Computed minimum direct gaps for crystals that contain oxygen

For 13 crystals that contain oxygen, we calculated the minimum direct gaps with TASK, using GPAW 26.7.0. The results are collected in the table below. Relaxation of the crystal structures had been carried out earlier, with PBE. The mean atomic mass needs no calculation, since it follows from the chemical formula alone.

| crystal | structure | minimum direct gap (eV) | mean atomic mass (u) |
|---|---|---|---|
| ZrTiPb2O6 | R3m | 3.692 | 64.95 |
| Sr2ZrTiO6 | Amm2 | 3.383 | 41.03 |
| ZnAl2O4 | spinel | 5.676 | 26.19 |
| Ba2PbO4 | I4/mmm | 2.276 | 77.98 |
| AlTlO2 | Fd-3m | 3.618 | 65.84 |
| CaZrHfPbO6 | F-43m | 4.510 | 61.30 |
| SnO2 | Pbcn | 2.495 | 50.24 |
| CaZrTiPbO6 | F-43m | 3.409 | 48.24 |
| BiClO | P4/nmm | 4.391 | 86.81 |
| BaTiO3 | cubic perovskite | 2.616 | 46.64 |
| Ba2SrTi3O9 | P-3m1 | 2.704 | 43.32 |
| PbTiO3 | cubic perovskite | 2.387 | 60.61 |
| LaAlO3 | cubic perovskite | 4.951 | 42.78 |

The largest minimum direct gap in the table belongs to ZnAl2O4 (5.676 eV), and the smallest to Ba2PbO4 (2.276 eV). Sorting the crystals by minimum direct gap does not bring any clear order into their mean atomic masses.